The maximum zone-centre phonon frequency without LO shift and density of 16 crystals that contain oxygen are given in the table below. None of these values is measured: each was calculated with MACE-MPA-0 in MACE 0.3.16.

| crystal | structure | max. phonon at Γ, no LO shift (cm⁻¹) | density (g/cm³) |
|---|---|---|---|
| Cu2H2SO | Pm | 3471 | 4.10 |
| La2YSc3O9 | P4/mmm | 810 | 5.36 |
| LuHfAlO5 | Amm2 | 774 | 7.22 |
| CaZr2PbO6 | R3m | 771 | 5.78 |
| La2Al3BiO9 | P-3m1 | 737 | 7.10 |
| SiGePb2O8 | Pm | 731 | 7.63 |
| LaAl2GaO6 | R3 | 713 | 5.56 |
| MgAl2PbO6 | P4/mmm | 705 | 5.89 |
| TaAlPb2O6 | Pmm2 | 672 | 9.34 |
| CaRuO3 | I4/mcm | 661 | 5.30 |
| La2GaRuO6 | I4/m | 622 | 7.29 |
| ZrNbO4 | P4/nbm | 600 | 6.00 |
| Y2ZnO4 | R3m | 576 | 4.89 |
| In8Te3SO8 | P4/mmm | 543 | 6.94 |
| Li2FeIrO4 | R-3m | 541 | 6.77 |
| KAgO | half-Heusler | 221 | 4.65 |

The density ranges from 4.10 g/cm³ for Cu2H2SO up to 9.34 g/cm³ for TaAlPb2O6. Knowing the density of a crystal in this table does not say much about its maximum zone-centre phonon frequency without LO shift.